## Lattice parameter a and minimum direct gap: results for crystals of space group P-43m that contain bromine

We ran r2SCAN+rVV10 calculations in VASP for 7 crystals of space group P-43m that contain bromine. The table shows the resulting lattice parameter a and minimum direct gap.

```
crystal   a (Å)  minimum direct gap (eV)
PbBr4    5.6081                      0.6
Au4BrN   5.1248                      1.2
SnBr4    5.6174                      2.2
GeBr4    5.5721                      2.6
SiBr4    5.5614                      4.0
HfBr4    5.6572                      4.5
H4BrN    3.9788                      4.9
```

The lattice parameter a and the minimum direct gap show no clear relation in this table. PbBr4 and SiBr4 match closely in lattice parameter a, at 5.6081 Å and 5.5614 Å. In minimum direct gap they differ clearly, at 0.6 eV and 4.0 eV.